### Computed shear modulus, elastic constant C44 and maximum zone-centre phonon frequency without LO shift for crystals that contain zirconium

The table below lists the calculated shear modulus, elastic constant C44 and maximum zone-centre phonon frequency without LO shift of 12 crystals that contain zirconium. All values were obtained with MACE-MPA-0 in MACE.

```
crystal,shear modulus (GPa),C44 (GPa),"max. phonon at Γ, no LO shift (cm⁻¹)"
Zr3Ge4Sn (P-43m),4,3.95,179
Mg7Zr (Fm-3m),20,37.80,235
ZrSiN2 (P4/mmm),49,4.61,516
NaZr2BiO6 (Fm-3m),62,41.92,834
ZrNb2H4 (I4_1/a),65,65.33,1253
ZrCo2H4 (I4_1/a),65,61.45,1429
NaLaZr2O6 (P4/mmm),69,46.94,772
Zr7Pb2O16 (R-3),71,78.53,713
ZrNi2Sn (P6_3/mmc),77,71.41,230
ZrTi2NbN4 (P4mm),118,85.34,570
SrZrAl2O6 (P4/mmm),124,134.07,820
Zr3Ta2CrC6 (P3m1),175,181.05,676
```

Of all the entries, Zr3Ta2CrC6 reaches the highest elastic constant C44, 181.05 GPa, whereas Zr3Ge4Sn shows the lowest, 3.95 GPa. There is a broad tendency for the elastic constant C44 to be higher in crystals whose shear modulus is higher. The trend does not hold for NaLaZr2O6 and ZrNb2H4. Although the shear modulus of NaLaZr2O6, 69 GPa, is higher than that of ZrNb2H4, 65 GPa, its elastic constant C44 is lower, at 46.94 GPa against 65.33 GPa.